**Worked example: density of states near the Fermi level and Fermi velocity of crystals of two elements**

This table gives calculated values of density of states near the Fermi level and Fermi velocity for 8 crystals of two elements. The calculations were done with PBE in Elk. Before these calculations, the crystal structures were relaxed with a different method, LDA. Only the mean atomic mass column was not calculated in this way: it is taken from the formula.

```
crystal           DOS within 0.2 eV of the Fermi level (states/eV per atom)  mean Fermi velocity (×10⁵ m/s)  mean atomic mass (u)
TaRu (CsCl type)                                                       1.42                            3.46                141.01
HfRu (CsCl type)                                                       0.22                            7.02                139.78
Ag3Sn (P-6m2)                                                          0.26                           12.39                110.58
HfP (NiAs type)                                                        0.49                            5.07                104.73
ZrRu (CsCl type)                                                       0.30                            6.80                 96.15
PdSi (CsCl type)                                                       0.33                            9.01                 67.25
AlRu (CsCl type)                                                       0.75                            5.80                 64.03
LiAg (P4/mmm)                                                          0.30                            9.40                 57.41
```

Of the crystals in the table, TaRu has the highest density of states near the Fermi level, at 1.42 states/eV per atom, and HfRu has the lowest, at 0.22 states/eV per atom. There is a tendency here: the higher the density of states near the Fermi level, the lower the Fermi velocity. It does not hold for every pair. Not every pair follows this. The Fermi velocity of LiAg (9.40 ×10⁵ m/s) is higher than that of HfRu (7.02 ×10⁵ m/s), even though LiAg has a higher density of states near the Fermi level, 0.30 states/eV per atom against 0.22 states/eV per atom.